Calculated mean nearest-neighbour distance, density, bulk modulus and Young's modulus for crystals that contain silicon

Below are the mean nearest-neighbour distance, density, bulk modulus and Young's modulus of 9 crystals that contain silicon. They were calculated with MACE 0.3.16, using MACE-MPA-0.

| crystal | mean nearest-neighbour distance (Å) | density (g/cm³) | bulk modulus (GPa) | Young's modulus (GPa) |
|---|---|---|---|---|
| ScVSi4 (F222) | 2.5510 | 4.048 | 140.95 | 222 |
| In4SiO8 (C2/m) | 1.9858 | 5.761 | 96.64 | 104 |
| Si2Ge3Pb2C (Fmm2) | 2.2209 | 6.401 | 51.07 | 36 |
| SrHfNi4Si4 (C2/m) | 2.4176 | 6.785 | 120.97 | 151 |
| ZrWSi4 (F222) | 2.5924 | 7.183 | 175.38 | 268 |
| TiTaSi (Ima2) | 2.5978 | 8.975 | 177.43 | 240 |
| La2AlPt4Si2Ge (P4mm) | 2.6605 | 10.485 | 112.33 | 91 |
| Pt3RuSi2Ge2 (Pm) | 2.4727 | 11.821 | 178.52 | 176 |
| Ta2NiPtSi2 (P2_1/m) | 2.4253 | 13.045 | 256.93 | 278 |

Crystals with a higher bulk modulus mostly had a higher density as well. ScVSi4 was an exception when compared with Si2Ge3Pb2C. Its bulk modulus was higher, 140.95 GPa against 51.07 GPa, and yet its density was lower, 4.048 g/cm³ against 6.401 g/cm³. The calculated density was highest for Ta2NiPtSi2 (13.045 g/cm³) and lowest for ScVSi4 (4.048 g/cm³).